**Computed band gap, formation energy, density of states near the Fermi level and volume per atom of selected crystals of space group I-4m2 that contain sulfur**

For 10 crystals of space group I-4m2 that contain sulfur, the band gap, formation energy, density of states near the Fermi level and volume per atom were calculated with PBE, using VASP 6.6.1, and are summarised in the table.

| crystal | band gap (eV) | formation energy (eV/atom) | DOS within 0.2 eV of the Fermi level (states/eV per atom) | volume per atom (Å³) |
|---|---|---|---|---|
| Ga2GeS4 | 0.000 | -0.301 | 0.22 | 19.397 |
| SnAs2Te2S2 | 0.000 | 0.128 | 0.60 | 25.826 |
| In2SnTe2S2 | 0.000 | -0.222 | 0.26 | 28.348 |
| GaInGeS4 | 0.000 | -0.297 | 0.19 | 20.731 |
| GaGeSbS4 | 0.000 | -0.194 | 0.20 | 21.337 |
| InGeSbS4 | 0.000 | -0.234 | 0.14 | 22.855 |
| Ti4CS | 0.000 | -0.663 | 0.57 | 15.473 |
| W4CS | 0.000 | 0.495 | 0.61 | 14.126 |
| W4SN | 0.000 | 0.460 | 0.85 | 14.005 |
| W4BS | 0.000 | 0.411 | 0.63 | 14.368 |

Of the crystals listed, W4CS has the highest formation energy, at 0.495 eV/atom, and Ti4CS the lowest, at -0.663 eV/atom. On the whole, the formation energy is higher where the density of states near the Fermi level is higher, although the tendency is not strict. One departure from this is found for Ti4CS compared with GaGeSbS4. The density of states near the Fermi level is higher for Ti4CS (0.57 states/eV per atom against 0.20 states/eV per atom), but the formation energy is lower (-0.663 eV/atom against -0.194 eV/atom). Averaged over the 3 crystals that contain tungsten, the formation energy is 0.455 eV/atom. For the remaining crystals the average is -0.255 eV/atom.